### Crystals of space group Amm2 that contain silicon: mean nearest-neighbour distance and formation energy

Take 17 crystals of space group Amm2 that contain silicon. Their mean nearest-neighbour distance and formation energy were worked out with SevenNet-l3i5 in SevenNet 0.13.0, and that is what the table shows. Keep in mind that the mean atomic mass is fixed by the formula and isn't calculated.

```
crystal,mean nearest-neighbour distance (Å),formation energy (eV/atom),mean atomic mass (u)
Mg14SiAs,2.9717,0.009,27.7
Mg14SiSb,3.0809,0.015,30.6
ZrSiGe2O8,1.8725,-2.138,32.7
Zr3SiO8,1.9421,-2.948,35.8
Mg14SiBi,3.0912,0.030,36.1
TiPdSi4,2.5033,-0.335,44.4
HfTiV2Si8,2.4907,-0.468,46.1
ZrHf2SiO8,1.9233,-3.056,50.4
TiTaSi4,2.5233,-0.499,56.9
TiCo4Mo5Si6,2.3437,-0.526,58.2
Ni3Pd2RuSi3,2.3672,-0.629,63.8
ZrTaSi4,2.5697,-0.536,64.1
ZrHf3Si8,2.5732,-0.592,70.9
Ni3Ir2RuSi3,2.3347,-0.576,82.9
Ni3PdPt2Si3,2.3633,-0.565,84.1
NiWSi,2.4062,-0.282,90.2
CoWSi,2.4272,-0.339,90.3
```

Mg14SiBi comes out with the highest formation energy in the table, 0.030 eV/atom, while ZrHf2SiO8 has the lowest, −3.056 eV/atom. There is a tendency here: where the formation energy is higher, the mean nearest-neighbour distance is usually larger too. The tendency does not hold for every pair. NiWSi has the higher formation energy (−0.282 eV/atom against −0.592 eV/atom for ZrHf3Si8), yet its mean nearest-neighbour distance of 2.4062 Å is smaller than that of ZrHf3Si8, at 2.5732 Å. Likewise, if you compare CoWSi with ZrTaSi4, you find that the formation energy of CoWSi is higher, at −0.339 eV/atom versus −0.536 eV/atom, but the mean nearest-neighbour distance of CoWSi (2.4272 Å) is smaller than that of ZrTaSi4 (2.5697 Å).